### Density of states near the Fermi level, maximum atomic spin moment and distance to the site's neighbours computed for point defects in crystals that contain nickel

The table below lists the density of states near the Fermi level, maximum atomic spin moment and distance to the site's neighbours of 10 point defects in crystals that contain nickel, calculated with PBE in the unnamed code.

| crystal | crystal structure | defect | DOS within 0.4 eV of the Fermi level (states/eV per atom) | max. spin moment of an atom (μB) | mean distance to neighbours (Å) |
|---|---|---|---|---|---|
| Al2CoNi | Heusler | Pd-doped, cell of 32 atoms | 0.543 | 0.63 | 2.5677 |
| NiPd | R-3m | 12.5% Cd | 1.327 | 0.82 | 2.7474 |
| NiPdSi | P-62m | Fe-doped, cell of 27 atoms | 0.359 | 1.50 | 2.3306 |
| CoNiPt | P3m1 | Ir-doped, cell of 27 atoms | 1.202 | 1.90 | 2.6479 |
| Ni3W4 | Fmm2 | 6.25% Mn | 0.863 | 2.32 | 2.7443 |
| Fe3Ni4 | R3m | 8.33% Mo | 1.235 | 2.54 | 2.5532 |
| Fe2Ni3 | R-3m | 16.7% Mn | 1.305 | 2.58 | 2.5101 |
| CrNiTe2 | P-3m1 | 5.56% Sb | 0.700 | 2.96 | 2.7034 |
| Fe2CoNi3Pt2 | C2/m | 12.5% Zn | 0.871 | 2.96 | 2.6456 |
| FeNi3 | I4/mmm | Mn-doped, cell of 32 atoms | 0.994 | 3.14 | 2.5216 |

At one end of the distance to the site's neighbours range stands NiPd with 12.5% Cd with 2.7474 Å. At the other end stands Fe-doped NiPdSi with 2.3306 Å. No clear trend connects the distance to the site's neighbours with the density of states near the Fermi level for these crystals. Pd-doped Al2CoNi and Fe3Ni4 with 8.33% Mo have nearly the same distance to the site's neighbours, 2.5677 Å and 2.5532 Å, but clearly different densities of states near the Fermi level: 0.543 states/eV per atom and 1.235 states/eV per atom.